For 7 crystals of space group Pmm2, we calculated the longitudinal speed of sound, formation energy, Debye temperature and bulk modulus with PET-OMat-S, using UPET 0.3.1. The results are collected in the following table.

| crystal | longitudinal speed of sound (km/s) | formation energy (eV/atom) | elastic Debye temperature (K) | bulk modulus (GPa) |
|---|---|---|---|---|
| ZrNb3N4 | 7.968 | -1.2382 | 655 | 296 |
| Al5GaAsP5 | 7.037 | -0.5664 | 482 | 79 |
| TiNbSi2 | 6.519 | -0.4437 | 453 | 144 |
| MnNi4Pt2Ru | 4.788 | -0.0754 | 366 | 177 |
| NbPtIrW5 | 4.751 | -0.0565 | 310 | 274 |
| CoCuPdSn | 4.192 | -0.0463 | 261 | 125 |
| Ga4BiSbAs2 | 3.863 | -0.1485 | 247 | 46 |

CoCuPdSn has the highest formation energy of all entries (-0.0463 eV/atom), while ZrNb3N4 has the lowest (-1.2382 eV/atom). On the whole, a higher longitudinal speed of sound tends to come with a lower formation energy.

An exception: NbPtIrW5 has a longitudinal speed of sound of 4.751 km/s and Ga4BiSbAs2 one of 3.863 km/s, so the longitudinal speed of sound of NbPtIrW5 is higher. Even so, the formation energy of NbPtIrW5 (-0.0565 eV/atom) is higher than that of Ga4BiSbAs2 (-0.1485 eV/atom). Among the entries, 3 crystals contain niobium. Their formation energy averages -0.5795 eV/atom, and that of the other crystals -0.2092 eV/atom.